Calculated elastic constant C11 and elastic constant C12 for crystals that contain silicon

The values in the following table are the elastic constant C11 and elastic constant C12 of 14 crystals that contain silicon. I obtained them from PET-MAD-S 1.6 calculations carried out in UPET. The mean atomic mass in the table is not a result of the calculations. It follows directly from the formula.

```
crystal	structure	C11 (GPa)	C12 (GPa)	mean atomic mass (u)
NaSiPb	P6_3/mmc	54.61	48	86.1
Na2SrSiS4	I-42m	70.84	11	36.2
MgSiAsP	R3m	82.98	43	39.6
SiGe2Pb	P-4m2	100.81	33	95.1
TiSiO4	F-43m	132.41	101	23.3
Si5Ge3PbC3	P3m1	136.72	45	50.1
CdCuSi	P6_3/mmc	145.85	95	68.0
Si5C	P3m1	173.14	54	25.4
YPd2Si2	I4/mmm	194.01	71	71.6
Ta2Si3Ge	P4mm	250.55	104	86.5
Si4SnPbC4	P3m1	272.26	79	48.6
NbW2Si5Ge	I4mm	322.15	105	74.8
W2MoSi3Ge3	I4mm	342.98	110	85.1
ZrSi8SnC10	R3m	392.61	102	27.7
```

The highest elastic constant C11 in the table belongs to ZrSi8SnC10 (392.61 GPa), the lowest to NaSiPb (54.61 GPa). On the whole, the elastic constant C12 is higher where the elastic constant C11 is higher. SiGe2Pb has a higher elastic constant C11 than NaSiPb (100.81 GPa against 54.61 GPa), yet its elastic constant C12 is lower: 33 GPa against 48 GPa. Si5C and TiSiO4 depart from the tendency as well. Although Si5C has the higher elastic constant C11 of the two (173.14 GPa versus 132.41 GPa), its elastic constant C12 (54 GPa) is lower than that of TiSiO4 (101 GPa).